**Computed work function, band gap, surface energy and mean nearest-neighbour distance for a set of films with (100) faces that contain oxygen**

This table summarises the work function, band gap, surface energy and mean nearest-neighbour distance of 11 films with (100) faces that contain oxygen. Each value comes from a PBE calculation run in the unnamed code.

| crystal | crystal structure | film | work function (eV) | band gap (eV) | surface energy (J/m²) | mean nearest-neighbour distance (Å) |
|---|---|---|---|---|---|---|
| Sr4As2O(100) | I4/mmm | 7.3 Å | 2.93 | 0.000 | 0.77 | 2.753 |
| Y2BiO2(100) | I4/mmm | 5.8 Å | 3.08 | 0.000 | 0.93 | 2.357 |
| Ba2PdO3(100) | Immm | 7.7 Å | 1.98 | 0.000 | 0.82 | 2.190 |
| HfWO4(100) | P-1 | 15.0 Å | 3.54 | 0.000 | 1.64 | 2.029 |
| In3Cu5O4(100) | P2 | 9.0 Å | 3.70 | 0.000 | 0.30 | 1.974 |
| IrO2(100) | rutile | 6.8 Å | 6.23 | 0.000 | 1.91 | 1.962 |
| TiWO4(100) | P-42_1m | 9.6 Å | 5.01 | 0.000 | 0.76 | 1.899 |
| TiNbO4(100) | I-4m2 | 7.8 Å | 3.79 | 0.000 | 0.55 | 1.889 |
| TiRuO4(100) | Cmmm | 6.5 Å | 5.72 | 0.000 | 0.74 | 1.889 |
| TiVO4(100) | I-4m2 | 5.6 Å | 4.71 | 0.000 | 0.48 | 1.845 |
| VO2(100) | C2/m | 5.7 Å | 5.09 | 0.000 | 0.31 | 1.774 |

There is a broad tendency for a larger work function to go with a smaller mean nearest-neighbour distance. The tendency does not hold for IrO2(100) and TiVO4(100). The work function is 6.23 eV for IrO2(100) and 4.71 eV for TiVO4(100), while the mean nearest-neighbour distance is 1.962 Å and 1.845 Å respectively, so the mean nearest-neighbour distance of IrO2(100) is larger.